Exercise: minimum direct gaps of crystals that contain selenium

The minimum direct gaps of 17 crystals that contain selenium are given below. These values come from calculations with HSE06 in VASP. All crystal structures had been optimized with PBE before the calculations. Note on the mass column: it comes from the formula alone, not from the calculations.

```
crystal	structure	minimum direct gap (eV)	mean atomic mass (u)
Pb2TeSe	P-4m2	1.30	155.2
Pb3Se2S	P-3m1	0.90	135.3
Ge2Sn4Te5Se	P3m1	0.63	111.4
CaLa4HgSe8	I-4	1.18	102.0
LuScTa2Se8	Cm	1.31	101.1
SnSe2	Fd-3m	1.20	92.2
La4Se3N2	Pnnm	2.20	91.2
GaInSe2	I222	0.50	85.6
MgZn2Te2Se	P3m1	1.47	81.5
BaPSe3	P2_1/c	3.14	81.0
Rb5CuSe3	P-62m	1.40	80.9
Y2MgSe4	spinel	2.21	74.0
AlInCu2Se4	P-3m1	1.71	73.1
ZnBe2Cd3Se5S	P3m1	1.67	70.6
Zn3CdSe2S2	Cmm2	2.26	66.3
Mg3HgSeS3	P3m1	2.18	56.1
K2SeO	P-6m2	1.71	43.3
```

For BaPSe3 the minimum direct gap is 3.14 eV, the largest value in the table. For GaInSe2 it is 0.50 eV, the smallest value. The mean atomic mass and the minimum direct gap are roughly opposed here. A higher mean atomic mass generally comes with a smaller minimum direct gap. An example against the trend is BaPSe3 compared with K2SeO. With 81.0 u against 43.3 u, BaPSe3 has the higher mean atomic mass. Its minimum direct gap, however, is larger: 3.14 eV against 1.71 eV. Compare BaPSe3 and Rb5CuSe3. Their mean atomic masses are nearly equal, 81.0 u and 80.9 u. Their minimum direct gaps differ clearly, 3.14 eV against 1.40 eV.